Comparing maximum gap near the Fermi level and maximum atomic spin moment among point defects in crystals that contain selenium

Here we look at 10 point defects in crystals that contain selenium. Their maximum gap near the Fermi level and maximum atomic spin moment, as listed below, are results of calculations with HSE06+D3(BJ), performed in VASP. These calculations start from crystal structures that had been relaxed with r2SCAN+D3(BJ).

| crystal | crystal structure | defect | max. gap near the Fermi level (eV) | max. spin moment of an atom (μB) |
|---|---|---|---|---|
| SnSe2 | CdI2 type | 11.1% V | 0.73 | 1.9 |
| GaSe | P-6m2 | Nb-doped, cell of 32 atoms | 1.41 | 1.4 |
| InSe | R3m | Pd-doped, cell of 28 atoms | 0.49 | 0.4 |
| HgSe | P3_221 | Bi-doped, cell of 24 atoms | 0.48 | 0.3 |
| Ga3Se2S | P3m1 | Bi-doped, cell of 36 atoms | 1.18 | 0.2 |
| InBi3Se6 | Cm | Si-doped, cell of 30 atoms | 0.59 | 0.2 |
| MoSe2 | P6_3/mmc | Ga-doped, cell of 24 atoms | 0.52 | 0.2 |
| Mo2TeSe3 | P-6m2 | Cl-doped, cell of 36 atoms | 0.81 | 0.2 |
| WSe2 | P6_3/mmc | Li-doped, cell of 54 atoms | 0.55 | 0.1 |
| AlSe | P6_3mc | Br-doped, cell of 48 atoms | 1.34 | 0.0 |

Among these crystals, the maximum atomic spin moment is largest for SnSe2 with 11.1% V and smallest for Br-doped AlSe, with values of 1.9 μB and 0.0 μB respectively. In this table, maximum gap near the Fermi level and maximum atomic spin moment show no clear relation to each other.